**Point defects in crystals that contain nickel: maximum atomic spin moment and density of states near the Fermi level**

Values: maximum atomic spin moment and density of states near the Fermi level of 9 point defects in crystals that contain nickel, obtained from WC calculations run in FLEUR. Structures: relaxed with PBE before these calculations.

| crystal | crystal structure | defect | max. spin moment of an atom (μB) | DOS within 0.4 eV of the Fermi level (states/eV per atom) |
|---|---|---|---|---|
| FeNi3 | Cu3Au type | H interstitial, cell of 33 atoms | 2.942 | 0.9 |
| Fe3Ni4Pd2Pt3 | Pmm2 | 25% Mn | 3.489 | 1.0 |
| LaNi5 | P6/mmm | 25% Y | 0.371 | 1.1 |
| Mn3Ni8Pt | P4/mmm | 12.5% Co | 3.300 | 1.1 |
| Fe2Ni | I4/mmm | 20% Cu | 2.522 | 0.8 |
| AlNi | R-3m | Fe-doped, +1.6% biaxial strain in the (0001) plane, cell of 32 atoms | 1.878 | 0.5 |
| Mn2FeCo3Ni6 | Pmm2 | 16.7% Li | 3.083 | 1.1 |
| Fe2Co3Ni3 | Pmmm | 16.7% Mn | 2.871 | 1.0 |
| Ni4CuAgSn2 | R-3m | 25% Mn | 3.457 | 0.6 |

Similar in maximum atomic spin moment, at 3.489 μB and 3.457 μB, Fe3Ni4Pd2Pt3 with 25% Mn and Ni4CuAgSn2 with 25% Mn differ clearly in density of states near the Fermi level, at 1.0 states/eV per atom and 0.6 states/eV per atom. Sorting by maximum atomic spin moment gives no clear order in density of states near the Fermi level.